The table lists the mean nearest-neighbour distance, extinction coefficient at 589 nm and reflectance at 589 nm of 7 crystals that contain indium, calculated with PBEsol in VASP.

| crystal | structure | mean nearest-neighbour distance (Å) | extinction coefficient at 589 nm | reflectance at 589 nm (%) |
|---|---|---|---|---|
| In12FeOs3 | Amm2 | 2.637 | 1.843 | 48.63 |
| In3Os | P4_2/mnm | 2.664 | 1.623 | 46.52 |
| ZnIn2SnSb4 | Pmm2 | 2.727 | 1.651 | 41.81 |
| ZnIn2SnSb4 | Amm2 | 2.721 | 1.375 | 41.05 |
| ZnIn2SnSb4 | I-42m | 2.708 | 1.657 | 40.92 |
| AlGa4In3As8 | Pm | 2.486 | 0.727 | 39.88 |
| ScInC3N6 | Cm | 1.400 | 0.266 | 23.44 |

In12FeOs3 and ScInC3N6 mark the two ends of the reflectance at 589 nm range, at 48.63 % and 23.44 % respectively. Extinction coefficient at 589 nm and reflectance at 589 nm are positively correlated in this set: crystals whose extinction coefficient at 589 nm is higher mostly have a higher reflectance at 589 nm. The trend does not hold for ZnIn2SnSb4 (I-42m) and In3Os. Although the extinction coefficient at 589 nm of ZnIn2SnSb4 (I-42m), 1.657, is higher than that of In3Os, 1.623, the reflectance at 589 nm of ZnIn2SnSb4 (I-42m) (40.92 %) is lower than that of In3Os (46.52 %).